For 8 sheets that contain sulfur, layer spacing, work function and mean nearest-neighbour distance were calculated with PBE+D3(BJ) in VASP, and the table gives the results.

```
crystal	form	layer spacing (Å)	work function (eV)	mean nearest-neighbour distance (Å)
Nb2SnS6	2 layers	5.513	5.579	2.5020
InAsS4	2 layers	5.544	6.106	2.4496
ScNbS4	3 layers	5.598	6.100	2.4591
TiS2	turned 180°, S over Ti	5.724	5.771	2.4118
NbS2	turned 180°, S over a hollow	5.811	6.089	2.4663
TiSnSe3S	2 layers	5.987	5.691	2.5420
Zr2Sn2Se7S	2 layers	6.064	5.868	2.6508
TiTaTe2S2	2 layers	6.457	4.681	2.5475
```

Crystals with a larger mean nearest-neighbour distance mostly have a larger layer spacing as well. An exception is Nb2SnS6. Its mean nearest-neighbour distance, 2.5020 Å, is larger than that of TiS2, 2.4118 Å, but its layer spacing, 5.513 Å, is smaller than the 5.724 Å of TiS2. Zr2Sn2Se7S has the largest mean nearest-neighbour distance in the table, 2.6508 Å. The smallest belongs to TiS2, with 2.4118 Å.